Results: density and mean nearest-neighbour distance for crystals that contain oxygen

The table below lists the density and mean nearest-neighbour distance of 10 crystals that contain oxygen, which I calculated with rev-vdW-DF2 in VASP. Mean atomic mass is taken from the formula and is not an output of the runs. I keep in mind that calculations like these say nothing about whether each crystal can be made, and some exist only on paper.

```
crystal	structure	density (g/cm³)	mean nearest-neighbour distance (Å)	mean atomic mass (u)
CoSbSO2	Pmm2	5.596	2.03	48.95
MgHgO2	R-3m	7.867	2.04	64.22
TiNiBr2O2	Pmm2	4.667	2.14	49.73
CuSe2O5	C2/c	4.530	1.76	37.69
GeSn3O4	Cm	5.926	2.11	61.59
AsPO4	Pnma	3.754	1.60	28.32
Ge3SnO6	R3	4.899	1.96	43.26
ZnCdSn2O4	P4mm	5.822	2.17	59.90
GaInO2	P6_3/mmc	6.945	2.08	54.14
Ga2Sn2O5	P-3m1	6.577	2.18	50.76
```

Ga2Sn2O5 has the largest mean nearest-neighbour distance in the table, 2.18 Å, and AsPO4 has the smallest mean nearest-neighbour distance, 1.60 Å. Sorting by mean nearest-neighbour distance roughly sorts by mean atomic mass too, since larger mean nearest-neighbour distances tend to come with higher mean atomic masses. An exception is Ga2Sn2O5: its mean nearest-neighbour distance is larger than that of MgHgO2 (2.18 Å against 2.04 Å), yet its mean atomic mass is lower (50.76 u against 64.22 u). Likewise, TiNiBr2O2 does not follow the trend when set against GaInO2: with 2.14 Å its mean nearest-neighbour distance is larger than the 2.08 Å of GaInO2, and still its mean atomic mass is lower (49.73 u vs. 54.14 u). The mean nearest-neighbour distance is almost equal for CoSbSO2 and MgHgO2, 2.03 Å against 2.04 Å, yet the mean atomic mass differs clearly, 48.95 u against 64.22 u.